Calculated ionisation energy, electron affinity and minimum direct gap for films that contain silicon

For 6 films that contain silicon, the ionisation energy, electron affinity and minimum direct gap given here were computed with r2SCAN+D3(BJ), using VASP. The geometries are taken from an earlier relaxation carried out with r2SCAN.

```json
[
  {"crystal": "NaAlSi(100)", "crystal structure": "P4/nmm", "film": "8.2 Å", "ionisation energy (eV)": 3.416, "electron affinity (eV)": 3.19, "minimum direct gap (eV)": 0.343},
  {"crystal": "SiGe3(010)", "crystal structure": "Imm2", "film": "19.6 Å, H-capped", "ionisation energy (eV)": 4.297, "electron affinity (eV)": 3.70, "minimum direct gap (eV)": 0.594},
  {"crystal": "Mg2Si(110)", "crystal structure": "antifluorite", "film": "9.0 Å", "ionisation energy (eV)": 3.978, "electron affinity (eV)": 3.22, "minimum direct gap (eV)": 0.871},
  {"crystal": "SiGeO4(001)", "crystal structure": "P-42_1m", "film": "16.7 Å", "ionisation energy (eV)": 6.627, "electron affinity (eV)": 4.98, "minimum direct gap (eV)": 1.647},
  {"crystal": "SiO2(0001)", "crystal structure": "P3_221", "film": "7.3 Å", "ionisation energy (eV)": 8.770, "electron affinity (eV)": 4.45, "minimum direct gap (eV)": 4.367},
  {"crystal": "Li2SiO3(110)", "crystal structure": "Cmc2_1", "film": "4.7 Å", "ionisation energy (eV)": 5.896, "electron affinity (eV)": 1.38, "minimum direct gap (eV)": 4.515}
]
```

The minimum direct gap and the ionisation energy move largely in step, and a higher ionisation energy is found mostly among the crystals whose minimum direct gap is larger. Among the crystals that break the pattern are Mg2Si(110) and SiGe3(010), where a larger minimum direct gap for Mg2Si(110) (0.871 eV against 0.594 eV) goes with a lower ionisation energy (3.978 eV against 4.297 eV). The 3 crystals that contain oxygen have a mean minimum direct gap of 3.510 eV, while the remaining ones average 0.603 eV.